Calculated minimum optical phonon frequency, Young's modulus, effective electron mass and Poisson's ratio for crystals of three elements

The table lists 15 crystals of three elements. For each, it gives the minimum optical phonon frequency, Young's modulus, effective electron mass and Poisson's ratio. All values were calculated with rVV10 in the unnamed code.

<table>
<tr><th>crystal</th><th>structure</th><th>min. optical phonon at Γ (cm⁻¹)</th><th>Young's modulus (GPa)</th><th>electron mass (mₑ)</th><th>Poisson's ratio</th></tr>
<tr><td>ZnPb2H6</td><td>P2_1/c</td><td>-75.1</td><td>24.0</td><td>0.34</td><td>0.261</td></tr>
<tr><td>HfPtS4</td><td>P2/m</td><td>-69.3</td><td>57.5</td><td>0.43</td><td>0.269</td></tr>
<tr><td>CuC2N3</td><td>Cmcm</td><td>10.9</td><td>14.3</td><td>0.38</td><td>0.378</td></tr>
<tr><td>Sn3I5Br</td><td>P3m1</td><td>15.7</td><td>19.1</td><td>0.39</td><td>0.316</td></tr>
<tr><td>PbHCl2</td><td>P2_1/c</td><td>26.0</td><td>15.2</td><td>0.64</td><td>0.321</td></tr>
<tr><td>NbBr3O</td><td>C2/m</td><td>31.3</td><td>30.5</td><td>1.81</td><td>0.304</td></tr>
<tr><td>B2PN</td><td>C2/m</td><td>39.2</td><td>142.9</td><td>0.28</td><td>0.234</td></tr>
<tr><td>LiC2N3</td><td>Cmcm</td><td>41.3</td><td>44.0</td><td>1.07</td><td>0.290</td></tr>
<tr><td>Sc2GeTe4</td><td>R-3m</td><td>41.3</td><td>48.8</td><td>1.26</td><td>0.260</td></tr>
<tr><td>Al2TeSe</td><td>R3m</td><td>55.7</td><td>40.7</td><td>0.36</td><td>0.261</td></tr>
<tr><td>Ge2BrN</td><td>Pmn2_1</td><td>61.5</td><td>44.0</td><td>0.44</td><td>0.242</td></tr>
<tr><td>ZnMoO4</td><td>C2/c</td><td>63.8</td><td>85.6</td><td>3.54</td><td>0.262</td></tr>
<tr><td>AsTeI</td><td>P3m1</td><td>64.0</td><td>40.4</td><td>0.89</td><td>0.264</td></tr>
<tr><td>V2Pd3S8</td><td>P-3m1</td><td>73.5</td><td>21.9</td><td>0.94</td><td>0.312</td></tr>
<tr><td>ScSiSe3</td><td>R-3</td><td>73.8</td><td>47.9</td><td>0.96</td><td>0.259</td></tr>
</table>

There is an inverse trend here. Where the Young's modulus is higher, the Poisson's ratio is mostly lower. LiC2N3 and ZnPb2H6 break this trend. LiC2N3 has the higher Young's modulus of the two, 44.0 GPa against 24.0 GPa. Yet its Poisson's ratio is higher: 0.290 against 0.261. Among these crystals, CuC2N3 has the highest Poisson's ratio. B2PN has the lowest one. This table has a convention worth knowing. Imaginary frequencies appear as negative values. When one shows up, the structure is not stable in this form.